**Yttrium-doped crystals and their maximum gap near the Fermi level and substitution energy**

For 9 yttrium-doped crystals we calculated the maximum gap near the Fermi level and substitution energy with PBEsol in VASP 6.6.1, and the table collects those values.

| crystal | crystal structure | defect | max. gap near the Fermi level (eV) | substitution energy (eV) |
|---|---|---|---|---|
| MoO3 | P2_1/c | Y-doped, cell of 32 atoms | 1.3 | 2.38 |
| TiO2 | P4_2/mnm | Y-doped, cell of 24 atoms | 2.1 | 1.52 |
| Ti2AlNi2Sb | R3m | Y-doped, cell of 24 atoms | 0.4 | 0.59 |
| BaSrCa2Sn2 | Pmn2_1 | Y-doped, cell of 24 atoms | 0.3 | 0.39 |
| La2O3 | P-3m1 | Y-doped, cell of 30 atoms | 3.8 | −0.14 |
| ZnSnP2 | I-42d | Y-doped, cell of 32 atoms | 0.9 | −0.49 |
| MgZn3O4 | P3m1 | Y-doped, cell of 32 atoms | 0.9 | −0.59 |
| MgZn2O3 | Cm | Y-doped, cell of 36 atoms | 1.3 | −0.82 |
| Ga2O3 | R-3c | Y-doped, cell of 40 atoms | 2.6 | −3.23 |

Knowing the substitution energy of a crystal in this table doesn't really tell you much about its maximum gap near the Fermi level. For substitution energy, the two ends are Y-doped MoO3 at 2.38 eV and Y-doped Ga2O3 at −3.23 eV. Here every defect is neutral, and the pure elements serve as the source and sink for the exchanged atoms.